For 14 crystals of space group I-4, the band gap and effective electron mass were calculated with r2SCAN using GPAW. The results are collected in the following table. The geometries were taken from an earlier relaxation carried out with PBEsol. The mean atomic mass is obtained from the composition and does not depend on the calculations.

```
crystal    band gap (eV)  mean atomic mass (u)  electron mass (mₑ)
BPO4                 8.2                  17.6                0.55
ScAl2GaN4            3.6                  28.1                0.81
Li2LuYF8             8.1                  35.8                0.59
Al2GaInN4            2.6                  36.8                0.23
YPS4                 1.8                  41.4                1.36
ZnCu2SiS4            2.1                  43.6                0.25
ZnCu2GeS4            1.0                  49.2                0.18
LaPS4                1.8                  49.7                0.47
Ga2CdS4              2.8                  54.3                0.24
AlInHgSe4            1.4                  94.0                0.15
MgGaInTe4            1.6                 102.7                0.44
Al2HgTe4             1.5                 109.3                0.28
Ga2HgTe4             1.1                 121.5                0.28
In2HgTe4             1.0                 134.4                0.10
```

In general, the band gap is smaller where the mean atomic mass is higher, with some exceptions. Not every pair follows the trend, however. MgGaInTe4 has a higher mean atomic mass than ZnCu2GeS4, with 102.7 u compared with 49.2 u, but its band gap of 1.6 eV is larger than the 1.0 eV of ZnCu2GeS4.